Here we list electron affinity and surface energy for 19 films with (10-10) faces. The calculations used PBE and were run in GPAW 26.7.0.

\begin{tabular}{lrrrr}
\hline
crystal & crystal structure & film & electron affinity (eV) & surface energy (J/m²) \\
\hline
MgS(10-10) & P6\_3mc & 10.5 Å & 3.97 & 0.860 \\
Na3Sb(10-10) & P6\_3/mmc & 4.6 Å & 2.40 & 0.436 \\
CuCl(10-10) & wurtzite & 13.2 Å & 4.25 & -0.116 \\
HgTe(10-10) & P3\_221 & 15.1 Å & 4.28 & 0.125 \\
LiMgP(10-10) & P-62m & 5.7 Å & 3.54 & 0.915 \\
InP(10-10) & wurtzite & 10.9 Å & 4.20 & 0.516 \\
LiCl(10-10) & wurtzite & 10.2 Å & 1.72 & 0.197 \\
Mg5ZnO6(10-10) & P31m & 9.9 Å & 2.80 & 1.322 \\
HfTa2O6(10-10) & P-3m1 & 6.3 Å & 4.73 & 0.612 \\
ZnS(10-10) & P6\_3mc & 6.7 Å & 3.82 & 0.462 \\
Al6As5P(10-10) & P31m & 12.1 Å & 3.84 & 0.650 \\
ZnO(10-10) & wurtzite & 5.7 Å & 4.53 & 0.784 \\
CdS(10-10) & wurtzite & 18.2 Å & 4.69 & 0.326 \\
MgNiO2(10-10) & R-3m & 3.5 Å & 4.26 & 1.510 \\
MgCdSe2(10-10) & P6\_3mc & 11.2 Å & 4.55 & 0.415 \\
MgTe(10-10) & P6\_3mc & 4.0 Å & 3.02 & 0.257 \\
AlInS3(10-10) & R-3 & 7.3 Å & 4.92 & 0.180 \\
TlBiTe2(10-10) & R-3m & 7.9 Å & 4.37 & 0.269 \\
LiI(10-10) & wurtzite & 11.9 Å & 2.17 & 0.111 \\
\hline
\end{tabular}

Among these crystals, the electron affinity of AlInS3(10-10) is largest, at 4.92 eV. The electron affinity of LiCl(10-10) is smallest, at 1.72 eV. In this table, the electron affinity says little about the surface energy. A similar electron affinity does not mean a similar surface energy. CuCl(10-10) and MgNiO2(10-10) have 4.25 eV and 4.26 eV, but −0.116 J/m² and 1.510 J/m². For the 3 crystals that contain lithium, the electron affinity averages 2.48 eV. For the remaining crystals it averages 4.04 eV.